I used GPAW with PBEsol to calculate the mean nearest-neighbour distance and density of states near the Fermi level for 17 films that contain iridium. The table gives the values I obtained.

```
crystal         crystal structure                     film  mean nearest-neighbour distance (Å)  DOS within 0.2 eV of the Fermi level (states/eV per atom)
LiScIr6(111)                    –   9 Å, Li at the surface                                 2.66                                                      0.998
IrRu2Ge(110)                    –   8 Å, Ge at the surface                                 2.65                                                      1.264
IrW(001)                     Pmma                    4.8 Å                                 2.65                                                      0.934
CuIr(110)                  P4/mmm                   15.0 Å                                 2.60                                                      1.607
AlIr(110)               CsCl type                    4.2 Å                                 2.58                                                      0.747
IrRu(110)                       –   8 Å, Ir at the surface                                 2.58                                                      1.227
Al3Ir5W2(110)                   –   11 Å, W at the surface                                 2.58                                                      0.658
Al3Pt2Ir5(110)                  –  11 Å, Pt at the surface                                 2.55                                                      0.554
Al3Ga2Ir5(110)                  –  11 Å, Ga at the surface                                 2.54                                                      0.323
AlCoIrGe(110)                   –   8 Å, Ge at the surface                                 2.50                                                      0.521
NiIrGe(001)                P4/nmm                   12.2 Å                                 2.44                                                      0.877
CuIrGe2(010)                 Pnnm                    6.6 Å                                 2.42                                                      0.576
IrSi(001)                    Pnma                   12.5 Å                                 2.39                                                      0.463
LiBeCuIr(110)               F-43m                    5.9 Å                                 2.33                                                      0.423
PtIrSi2(010)               Pmc2_1                    6.0 Å                                 2.32                                                      0.427
Ba2IrO4(001)               I4/mmm                   13.2 Å                                 2.21                                                      0.519
IrO2(110)                    Pa-3                    6.9 Å                                 1.93                                                      0.602
```

As far as I can see, the mean nearest-neighbour distance tends to be larger where the density of states near the Fermi level is higher, with some exceptions. For IrO2(110) and Al3Ga2Ir5(110), the relation is reversed. The density of states near the Fermi level of IrO2(110) is higher (0.602 states/eV per atom against 0.323 states/eV per atom), but its mean nearest-neighbour distance is smaller (1.93 Å against 2.54 Å).